## Crystals that contain mercury: formation energy, volume per atom and density

For 11 crystals that contain mercury, the formation energy, volume per atom and density were calculated with rev-vdW-DF2 using CP2K 2026.2. The results are collected in the following table. Mean atomic masses are also listed. They follow from the formula of each crystal rather than from the calculations.

| crystal | structure | formation energy (eV/atom) | volume per atom (Å³) | density (g/cm³) | mean atomic mass (u) |
|---|---|---|---|---|---|
| HgS | P3_221 | -0.232 | 24.38 | 7.924 | 116.3 |
| Hg2IBr | I4mm | -0.499 | 33.78 | 7.472 | 152.0 |
| Hg3TeSeS | Imm2 | -0.114 | 31.19 | 7.458 | 140.1 |
| Hg2ICl | I4mm | -0.528 | 32.60 | 7.177 | 140.9 |
| CdHg4Se5 | I-4m2 | -0.231 | 30.49 | 7.133 | 131.0 |
| NaSrInHg | P4/nmm | -0.336 | 29.38 | 6.020 | 106.5 |
| HgSbI2N | Amm2 | 0.274 | 33.91 | 5.781 | 118.0 |
| Cd3HgTe2S2 | P3m1 | -0.451 | 31.09 | 5.723 | 107.1 |
| MgHgTe2 | P3m1 | -0.450 | 35.97 | 5.542 | 120.0 |
| Cd5HgSe3S3 | P3m1 | -0.578 | 27.94 | 5.428 | 91.3 |
| Cd5HgS6 | Pm | -0.658 | 26.08 | 5.067 | 79.6 |

- The largest volume per atom in the table belongs to MgHgTe2 (35.97 Å³), whereas the smallest volume per atom is found for HgS (24.38 Å³).
- Ordering the crystals by volume per atom shows that the mean atomic mass mostly follows. Those with a larger volume per atom usually have a higher mean atomic mass.
- The trend does not hold for all pairs. The volume per atom of HgSbI2N is larger than that of Hg3TeSeS (33.91 Å³ against 31.19 Å³), but its mean atomic mass is lower (118.0 u against 140.1 u).
- MgHgTe2 and Hg2ICl also depart from the tendency. The volume per atom of MgHgTe2 is larger (35.97 Å³ compared with 32.60 Å³), but its mean atomic mass is lower, at 120.0 u against 140.9 u for Hg2ICl.
- The 5 crystals that contain sulfur have a mean volume per atom of 28.14 Å³, compared with 32.69 Å³ for the remaining ones.